Below are 8 silicon-doped crystals with their distance to the site's neighbours and change in volume per atom, all calculated with PBE using GPAW 26.7.0.

| crystal | crystal structure | defect | mean distance to neighbours (Å) | change in volume (%) |
|---|---|---|---|---|
| Al | fcc | Si-doped, cell of 27 atoms | 2.84 | -0.47 |
| In4AsP3 | R3m | Si-doped, cell of 32 atoms | 2.59 | -0.28 |
| Li4Ga2PdPt | R3m | Si-doped, cell of 32 atoms | 2.56 | -1.04 |
| Al2Ga3In3As8 | P3m1 | Si-doped, cell of 48 atoms | 2.47 | 0.03 |
| Ge | diamond | Si-doped, cell of 32 atoms | 2.45 | -0.52 |
| AlGa4As5 | R3m | Si-doped, cell of 40 atoms | 2.44 | 0.43 |
| Zn2PBr | R3m | Si-doped, +1% biaxial strain in the (0001) plane, cell of 28 atoms | 2.36 | 1.42 |
| Ge3N4 | I-43d | Si-doped, cell of 28 atoms | 2.17 | 7.04 |

Si-doped Al has the largest distance to the site's neighbours in the table, 2.84 Å. Si-doped Ge3N4 has the smallest distance to the site's neighbours, 2.17 Å. Where the change in volume per atom is larger, the distance to the site's neighbours tends to be smaller. The tendency does not hold for Si-doped Al against Si-doped Li4Ga2PdPt. With a change in volume per atom of -0.47 % against -1.04 %, Si-doped Al still has a distance to the site's neighbours of 2.84 Å, which is larger than the 2.56 Å of Si-doped Li4Ga2PdPt.